### Crystals that contain magnesium: band gaps

Below are calculated band gaps for 9 crystals that contain magnesium. Method: PBEsol, program: SIESTA 5.4.2. All structures come from an earlier relaxation with r2SCAN. No calculation is behind the mean atomic mass. It is read off the formula.

| crystal | structure | band gap (eV) | mean atomic mass (u) |
|---|---|---|---|
| MgInAg2 | Heusler | 0.00 | 88.7 |
| MgCd2Se3 | P3m1 | 1.02 | 81.0 |
| MgZn2Se3 | P3m1 | 1.62 | 65.3 |
| Mg3Ag2P2Te | P4/mmm | 0.00 | 59.8 |
| Sr2CaMgCu4P4 | C2/m | 0.00 | 51.5 |
| Mg2SeS | P3m1 | 2.89 | 39.9 |
| MgTiIn2O6 | P4/mmm | 0.00 | 39.8 |
| Mg3Cd2O5 | R-3m | 1.72 | 37.8 |
| Mg2ScNbO6 | P4/mmm | 0.97 | 28.2 |

Splitting the table: 3 crystals contain selenium, and their mean band gap is 1.84 eV, against 0.45 eV for the remaining ones. Band gap and mean atomic mass don't follow each other in any obvious way here.